For 17 crystals of four elements we computed the minimum direct gaps at the G0W0@HSE06 level in VASP 6.6.1. The results are given in the following table. Before these calculations, all structures were relaxed with PBEsol. The mean atomic mass is not a calculated result. It follows directly from the formula.

```
crystal,structure,minimum direct gap (eV),mean atomic mass (u)
Mg2ZnPbTe4,Cm,2.4,103.9
Sr3ZrTi2O9,P-3m1,4.5,39.6
Cs2InAgCl6,Fm-3m,3.1,70.1
HgPbSeS,P3m1,1.6,129.7
Ba3ZrTi2O9,P-3m1,4.2,49.5
Cs2AgBiCl6,Fm-3m,4.7,79.5
YAl2InN4,P3m1,2.7,39.2
Zn4Te2SeS,Cm,2.3,78.5
Cd4Te2SeS,Cm,1.6,102.0
Mg2ZnCdTe4,Cm,2.9,92.1
ScAl2InN4,P3m1,3.0,33.7
ZrWMoO8,Cm,5.1,45.4
Ca3ZrTi2O9,P-3m1,4.6,30.1
ZnHgSeS,P3m1,1.5,94.3
LiIn3Sb2Te2,P-4m2,1.1,106.3
Mg2ZnHgTe4,Cm,2.2,103.1
Al3In2As4P,Imm2,2.1,64.1
```

The minimum direct gap is largest for ZrWMoO8 (5.1 eV) and smallest for LiIn3Sb2Te2 (1.1 eV). There is a tendency for a higher mean atomic mass to come with a smaller minimum direct gap, with some exceptions. One exception is Cs2AgBiCl6 compared with YAl2InN4: Cs2AgBiCl6 has the higher mean atomic mass of the two (79.5 u against 39.2 u), yet its minimum direct gap is larger (4.7 eV against 2.7 eV). The mean minimum direct gap is 4.6 eV for the group of 4 crystals that contain zirconium, against 2.4 eV outside that group.